The table below lists the net spin moments per atom of 6 crystals that contain ruthenium, as calculated with optB86b-vdW in VASP. All structures were relaxed beforehand with PBE, and these geometries were kept for the present calculations. The mean atomic mass listed for each crystal is fixed by its formula rather than computed.

| crystal | structure | net moment per atom (μB) | mean atomic mass (u) |
|---|---|---|---|
| CoRuH3 | Cmcm | 0.4 | 32.61 |
| BaSrRu2O6 | P4/mmm | 0.4 | 52.31 |
| Sr2ZrRuO6 | Pmna | 0.2 | 46.35 |
| NbRuPb2O6 | P4/mmm | 0.1 | 70.44 |
| RbLaRu2O6 | P4/mmm | 0.1 | 52.25 |
| CoRu | R-3m | 0.0 | 80.00 |

BaSrRu2O6 and RbLaRu2O6 have nearly the same mean atomic mass (52.31 u and 52.25 u) but clearly different net spin moments per atom (0.4 μB and 0.1 μB). When the crystals are compared in pairs, the one with the higher mean atomic mass usually has the smaller net spin moment per atom. A counterexample is BaSrRu2O6, whose mean atomic mass (52.31 u) is higher than that of Sr2ZrRuO6 (46.35 u) but whose net spin moment per atom (0.4 μB) is larger than the value for Sr2ZrRuO6 (0.2 μB).